### Table of density of states near the Fermi level and maximum zone-centre phonon frequency without LO shift for crystals of the CsCl type

The table lists the density of states near the Fermi level and maximum zone-centre phonon frequency without LO shift of 8 crystals of the CsCl type, calculated with rVV10 in VASP.

```
crystal  DOS within 0.2 eV of the Fermi level (states/eV per atom)  max. phonon at Γ, no LO shift (cm⁻¹)
MgAg                                                         0.289                                   196
MgPd                                                         0.431                                   231
NbW                                                          0.668                                   229
YZn                                                          1.170                                   142
TaNb                                                         1.494                                   194
NbRu                                                         1.664                                   136
NbV                                                          1.878                                   241
TiNb                                                         2.110                                   216
```

Of all entries, TiNb has the highest density of states near the Fermi level, at 2.110 states/eV per atom, and MgAg the lowest, at 0.289 states/eV per atom. Density of states near the Fermi level does not follow maximum zone-centre phonon frequency without LO shift in any clear way across these crystals. Compare MgAg and TaNb: maximum zone-centre phonon frequency without LO shift 196 cm⁻¹ and 194 cm⁻¹, density of states near the Fermi level 0.289 states/eV per atom and 1.494 states/eV per atom. Similar in one, clearly apart in the other. The mean density of states near the Fermi level is 1.563 states/eV per atom among the 5 crystals that contain niobium and 0.630 states/eV per atom among the rest.